**Maximum shift of a host atom, outward shift of the neighbours and defect formation energy across a set of selenium vacancies**

Using MACE 0.3.16 with MACE-MPA-0, the maximum shift of a host atom, outward shift of the neighbours and defect formation energy were calculated for 14 selenium vacancies, and the results are gathered in the table.

```
crystal	crystal structure	defect	max. shift of a host atom (Å)	mean outward shift of neighbours (Å)	defect formation energy (eV)
In2SeS	–	Se vacancy, sheet, cell of 35 atoms	0.4	-0.3	2.106
Na2SeO3	P321	Se vacancy, cell of 35 atoms	1.0	-0.5	7.196
SnPb3Se4	Pmn2_1	Se vacancy (site 3 of 3), cell of 31 atoms	0.3	0.0	2.045
Sc2GeTe3Se	–	Se vacancy, sheet, cell of 27 atoms	0.3	0.3	1.717
GaIn2Se4	–	Se vacancy (next to 1 Ga), sheet, cell of 27 atoms	1.3	-0.5	0.907
Zr3Se2S4	–	Se vacancy, sheet, cell of 26 atoms	0.3	0.3	2.063
Zn3CdSeS3	P3m1	Se vacancy, cell of 31 atoms	0.6	-0.2	1.507
Cd3Se2S	Cm	Se vacancy (site 3 of 4), cell of 35 atoms	0.7	-0.3	2.560
CdHgSeS	Pmm2	Se vacancy, cell of 31 atoms	0.8	-0.1	1.718
RbLuSe2	R-3m	Se vacancy, cell of 27 atoms	0.2	0.2	3.978
PdSe2	Pa-3	Se vacancy, cell of 23 atoms	0.1	0.0	0.424
Sr2SeS	P4/nmm	Se vacancy (site 2 of 2), cell of 31 atoms	0.1	0.0	4.743
Pb2SeS	Pmmm	Se vacancy, +0.75% biaxial strain in the (100) plane, cell of 31 atoms	0.1	-0.1	2.170
ZrSe2	P2_1/c	Se vacancy (4-fold site), cell of 23 atoms	0.4	0.2	0.041
```

We find no consistent pattern linking the outward shift of the neighbours to the defect formation energy in this table. The highest defect formation energy in the table belongs to the Se vacancy in Na2SeO3 (7.196 eV), and the lowest to the Se vacancy in ZrSe2 (0.041 eV). Here the defects carry no charge, and their energies assume that atoms are exchanged with the pure elements.